For 9 crystals that contain cobalt, the table gives the density, maximum atomic spin moment and mean nearest-neighbour distance, all calculated in the unnamed plane-wave code at the PBE level.

| crystal | structure | density (g/cm³) | max. spin moment of an atom (μB) | mean nearest-neighbour distance (Å) |
|---|---|---|---|---|
| TiCo6Si3Ge3 | P3m1 | 7.3 | 0.155 | 2.3912 |
| Co5Ru3Si8 | Cm | 6.8 | 0.246 | 2.3365 |
| MgCoO3 | R-3 | 4.5 | 0.685 | 1.9055 |
| CoPtSi | P3m1 | 11.7 | 0.756 | 2.3373 |
| Co2Mo | cubic Laves | 9.8 | 0.846 | 2.4771 |
| Ti4FeCo3 | Im-3m | 6.7 | 0.936 | 2.5795 |
| Co2NiCu3Ir2 | P2 | 12.6 | 1.773 | 2.5536 |
| Co9Pd5 | P3m1 | 9.9 | 1.967 | 2.5318 |
| Fe4Co3Pt | P4/mmm | 10.1 | 2.833 | 2.4705 |

Fe4Co3Pt comes out on top for maximum atomic spin moment with 2.833 μB, while TiCo6Si3Ge3 sits at the bottom with 0.155 μB. On the whole, a larger maximum atomic spin moment goes along with a larger mean nearest-neighbour distance in this table. Compare Fe4Co3Pt with Ti4FeCo3. Although the maximum atomic spin moment of Fe4Co3Pt is larger (2.833 μB against 0.936 μB), its mean nearest-neighbour distance is smaller, at 2.4705 Å against 2.5795 Å. The 3 crystals that contain silicon have a mean maximum atomic spin moment of 0.386 μB, the others one of 1.507 μB.